Below we give the formation energy and minimum direct gap for 15 crystals that contain magnesium, as calculated with r2SCAN in GPAW. We obtain the mean atomic mass from the chemical formula, not from the calculations.

| crystal | formation energy (eV/atom) | minimum direct gap (eV) | mean atomic mass (u) |
|---|---|---|---|
| MgSiO3 (C2/c) | −3.009 | 5.7 | 20.08 |
| Mg4ZnO5 (C2/m) | −2.677 | 4.8 | 24.26 |
| Mg6WTeO12 (R-3) | −2.564 | 3.9 | 32.46 |
| MgSc2HfO6 (Imm2) | −3.470 | 3.6 | 38.87 |
| MgTiO3 (Pnma) | −3.144 | 2.9 | 24.03 |
| MgCdS2 (R3m) | −1.241 | 2.4 | 50.21 |
| CsKMgSe2 (P-4m2) | −1.026 | 2.3 | 70.85 |
| Mg2Cd2Te3Se (Fmm2) | −0.877 | 1.9 | 91.90 |
| Mg3HgS4 (P3m1) | −1.314 | 1.8 | 50.22 |
| Mg2ZrTiO6 (P4/mmm) | −2.714 | 1.7 | 28.37 |
| LuMgCuAs2 (P3m1) | −0.928 | 1.5 | 82.53 |
| Mg3P2 (Pn-3m) | −0.633 | 1.5 | 26.97 |
| Mg6Te5Se (Cmmm) | −1.049 | 1.2 | 71.90 |
| CsMgAgSe2 (P-4m2) | −0.563 | 0.9 | 84.61 |
| Mg4Hg2TeSe5 (P3m1) | −1.026 | 0.2 | 85.07 |

A higher formation energy mostly goes with a smaller minimum direct gap in this set. One exception is MgCdS2: its formation energy is higher than that of Mg2ZrTiO6 (−1.241 eV/atom against −2.714 eV/atom), yet its minimum direct gap is larger (2.4 eV against 1.7 eV). Mg4ZnO5 and Mg2ZrTiO6 show that a similar formation energy (−2.677 eV/atom, −2.714 eV/atom) does not imply a similar minimum direct gap (4.8 eV, 1.7 eV). The table spans minimum direct gap values between 0.2 eV, for Mg4Hg2TeSe5, and 5.7 eV, for MgSiO3. For the 6 entries that contain oxygen, the average minimum direct gap comes to 3.8 eV, while the remaining entries average 1.5 eV.